### Mean nearest-neighbour distance, formation energy and density, computed for crystals that contain niobium

Values of mean nearest-neighbour distance, formation energy and density for 17 crystals that contain niobium are given below. They were computed with VASP using PBEsol.

| crystal | structure | mean nearest-neighbour distance (Å) | formation energy (eV/atom) | density (g/cm³) |
|---|---|---|---|---|
| TaNbO4 | I4_1md | 2.0097 | -2.6736 | 8.01 |
| KNbO3 | R-3 | 2.0565 | -2.6207 | 3.98 |
| Nb3RuO8 | Immm | 2.0014 | -2.3618 | 6.20 |
| NbMo3O8 | Cmmm | 1.9811 | -2.1957 | 6.36 |
| Ti2NbPbO6 | P4/mmm | 2.0717 | -2.0923 | 7.14 |
| Li3NbCo2O6 | C2/m | 1.9822 | -1.8318 | 4.93 |
| Li2Nb2S3O3 | R3 | 2.1133 | -1.6806 | 3.91 |
| Nb4VN5 | P-6m2 | 2.1752 | -1.3440 | 8.00 |
| HfNb2CN2 | C2/c | 2.1815 | -1.2859 | 10.16 |
| TaNb2N5 | Cmc2_1 | 1.9910 | -1.0726 | 7.16 |
| TaNbCN | P6_3mc | 2.1818 | -0.9519 | 11.35 |
| Nb4VRuN6 | P3m1 | 2.1290 | -0.9046 | 8.38 |
| Nb2S5 | Pmmn | 2.2529 | -0.6494 | 3.06 |
| Nb2AlC | R-3m | 2.3459 | -0.4910 | 6.41 |
| Nb6AlPt | Pm-3 | 2.6211 | -0.3269 | 9.58 |
| NbW2Mo | Pmmm | 2.7426 | -0.0813 | 14.45 |
| Ta2Nb | CdI2 type | 2.8215 | -0.0037 | 14.29 |

Mean nearest-neighbour distance: maximum 2.8215 Å for Ta2Nb, minimum 1.9811 Å for NbMo3O8. A larger mean nearest-neighbour distance mostly goes with a higher formation energy. One exception: mean nearest-neighbour distance is 2.0565 Å for KNbO3 and 1.9822 Å for Li3NbCo2O6, while formation energy is -2.6207 eV/atom for KNbO3 and -1.8318 eV/atom for Li3NbCo2O6, so the formation energy of KNbO3 is lower despite its larger mean nearest-neighbour distance. For NbMo3O8 and TaNb2N5, mean nearest-neighbour distance is nearly the same, 1.9811 Å and 1.9910 Å. Formation energy, at -2.1957 eV/atom and -1.0726 eV/atom, is clearly different.